# Crystals of four elements and their band gap and density

Calculations with r2SCAN in VASP gave the band gap and density of 10 crystals of four elements. The table shows the results. The formula alone gives the mean atomic mass. No calculation is needed for it.

```
crystal	structure	band gap (eV)	mean atomic mass (u)	density (g/cm³)
Ba2AgAuBi2	P-6m2	0.00	166	8.293
In5Ag4Au2Sn	Cm	0.00	127	9.807
CsKNa2Au4	Pmmm	0.00	126	7.614
ZrHf2TiO8	P-42m	3.84	52	8.063
Ti3TaNb2C6	P2/m	0.00	49	7.518
CsVMo2O8	P-3m1	0.00	42	3.712
Co2NiRuSi8	Cm	0.00	42	5.278
AlGa3PN3	Pm	0.00	39	4.852
V2GaInO8	P-1	2.22	35	5.482
MgSn3C4N8	R-3m	0.89	34	3.822
```

The density and the mean atomic mass tend to rise together. A higher density usually goes with a higher mean atomic mass. V2GaInO8 and CsVMo2O8 break the pattern. The density is 5.482 g/cm³ for V2GaInO8 and 3.712 g/cm³ for CsVMo2O8. The mean atomic mass is 35 u for V2GaInO8 and 42 u for CsVMo2O8, so that of V2GaInO8 is lower. The atoms of CsVMo2O8 are heavier than those of V2GaInO8. They also take up more room, 18.8 Å³ per atom against 10.5 Å³. This is why CsVMo2O8 is still the less dense crystal. CsKNa2Au4 and Ti3TaNb2C6 have nearly the same density, 7.614 g/cm³ and 7.518 g/cm³. Their mean atomic mass differs clearly: 126 u against 49 u.